### Substitution energy and distance to the site's neighbours results for point defects in crystals that contain gallium

For 8 point defects in crystals that contain gallium, the substitution energy and distance to the site's neighbours were calculated at the MACE-MPA-0 level in MACE. The results are tabulated below.

| crystal | crystal structure | defect | substitution energy (eV) | mean distance to neighbours (Å) |
|---|---|---|---|---|
| GaInAs2 | R3m | S-doped, cell of 28 atoms | -0.43 | 2.59 |
| BaGaCuP2 | I-4m2 | Cd-doped, cell of 25 atoms | 0.21 | 2.63 |
| Ga3In2As5 | R3m | Pb-doped, cell of 30 atoms | 1.01 | 2.74 |
| Ga3AlAs4 | P3m1 | Sn-doped, cell of 32 atoms | 1.03 | 2.63 |
| Ga2In5As7 | R3m | Ge-doped, cell of 42 atoms | 1.06 | 2.63 |
| Ga2In4As5P | P3m1 | Si-doped, cell of 36 atoms | 1.19 | 2.56 |
| AlGa5N6 | P3m1 | P-doped, cell of 48 atoms | 2.77 | 2.20 |
| ScGa2InO6 | R3 | Hg-doped, cell of 40 atoms | 3.80 | 2.46 |

Crystals with a higher substitution energy generally had a smaller distance to the site's neighbours. Against the tendency, Pb-doped Ga3In2As5 shows a higher substitution energy than S-doped GaInAs2 (1.01 eV vs. -0.43 eV), while its distance to the site's neighbours is larger (2.74 Å vs. 2.59 Å).

Only neutral defects were considered. The energies given assumed that atoms were exchanged with the pure elements.